## Results for crystals that contain carbon: densities of states near the Fermi level

For 10 crystals that contain carbon, the densities of states near the Fermi level were calculated with HISS+SOC using the unnamed code, and the table gives the results. Before these calculations, all structures had been relaxed with r2SCAN. The mean atomic mass column is derived from each formula rather than computed.

| crystal | structure | mean atomic mass (u) | DOS within 0.2 eV of the Fermi level (states/eV per atom) |
|---|---|---|---|
| HfMo2C3 | P-3m1 | 67.7 | 0.441 |
| Ti3C2 | R-3m | 33.5 | 0.439 |
| Hf3C2 | R-3m | 111.9 | 0.424 |
| Zr3C2 | R-3m | 59.5 | 0.390 |
| HfW2C3 | P-3m1 | 97.0 | 0.381 |
| Ta4NbC4 | I4/m | 96.1 | 0.277 |
| TaWSi2C4 | P3m1 | 58.6 | 0.273 |
| HfV2C3 | P-3m1 | 52.7 | 0.241 |
| Ta3C2 | R-3m | 113.4 | 0.210 |
| HfNb2C3 | P-3m1 | 66.7 | 0.204 |

Across the table, the density of states near the Fermi level says little about the mean atomic mass. HfMo2C3 and Ti3C2 have nearly the same density of states near the Fermi level, 0.441 states/eV per atom and 0.439 states/eV per atom, but clearly different mean atomic masses: 67.7 u and 33.5 u.

HfMo2C3 has the highest density of states near the Fermi level, 0.441 states/eV per atom, while HfNb2C3 has the lowest, 0.204 states/eV per atom. For the rest of the table the mean density of states near the Fermi level is 0.360 states/eV per atom, compared with 0.253 states/eV per atom for the 3 crystals that contain tantalum.